**Table of crystals that contain tellurium with their computed longitudinal speed of sound, transverse speed of sound, effective hole mass and Poisson's ratio**

What you see in the table are the longitudinal speed of sound, transverse speed of sound, effective hole mass and Poisson's ratio of 12 crystals that contain tellurium, calculated with r2SCAN using GPAW.

```
crystal,longitudinal speed of sound (km/s),transverse speed of sound (km/s),hole mass (mₑ),Poisson's ratio
Li2Te (antifluorite),3.959,2.413,0.499,0.20
HgTe (P3_221),1.869,1.135,0.621,0.21
BeTe (zinc blende),4.834,2.919,0.284,0.21
SrTe (rock salt),3.704,2.175,0.391,0.24
BaTe (rock salt),3.316,1.908,0.417,0.25
ZnTe (zinc blende),3.868,2.139,0.228,0.28
ZnTe (wurtzite),3.847,2.121,0.284,0.28
Li2Ga2TeSe3 (C2),3.765,2.045,0.465,0.29
ZnCdHgTe3 (P3m1),3.178,1.609,0.152,0.33
CdTe (zinc blende),3.246,1.595,0.207,0.34
CdTe (wurtzite),3.228,1.573,0.245,0.34
Cd4TeSeS2 (Amm2),3.720,1.743,0.267,0.36
```

In general, a higher Poisson's ratio comes with a smaller effective hole mass in this table, with some exceptions. Not every pair fits. For Li2Ga2TeSe3 the Poisson's ratio is 0.29 and for BeTe it is 0.21, so Li2Ga2TeSe3 is ahead there. Its effective hole mass, however, is larger: 0.465 mₑ for Li2Ga2TeSe3, 0.284 mₑ for BeTe. If we split the table, the 4 crystals that contain cadmium average 0.218 mₑ in effective hole mass, and the others average 0.399 mₑ. If you scan the effective hole mass column, the top value belongs to HgTe with 0.621 mₑ and the bottom value to ZnCdHgTe3 with 0.152 mₑ.

One caution: from calculations like these we cannot tell whether all of these crystals can be made, and some of them exist only on paper.